Debye temperature and mean nearest-neighbour distance calculated for crystals that contain sulfur

We report here the Debye temperature and mean nearest-neighbour distance of 9 crystals that contain sulfur, as calculated at the PBEsol level in VASP.

\begin{tabular}{lrrr}
\hline
crystal & structure & elastic Debye temperature (K) & mean nearest-neighbour distance (Å) \\
\hline
Ba2SeSO6 & Pm & 310.0 & 1.85 \\
Zn3Be2Se4S & I-4m2 & 340.1 & 2.31 \\
AgS & zinc blende & 114.5 & 2.42 \\
AlInS3 & R-3 & 368.4 & 2.42 \\
Mg3CdTeS3 & P3m1 & 244.1 & 2.50 \\
La2SO2 & P-3m1 & 372.7 & 2.52 \\
LiSbS2 & R-3m & 334.1 & 2.69 \\
CsLiS & P6\_3/mmc & 244.6 & 2.82 \\
CaPb3S4 & Pm-3m & 254.0 & 2.92 \\
\hline
\end{tabular}

The data show no consistent trend linking the mean nearest-neighbour distance to the Debye temperature. Of the crystals considered, La2SO2 has the highest Debye temperature, at 372.7 K, whereas AgS, at 114.5 K, has the lowest.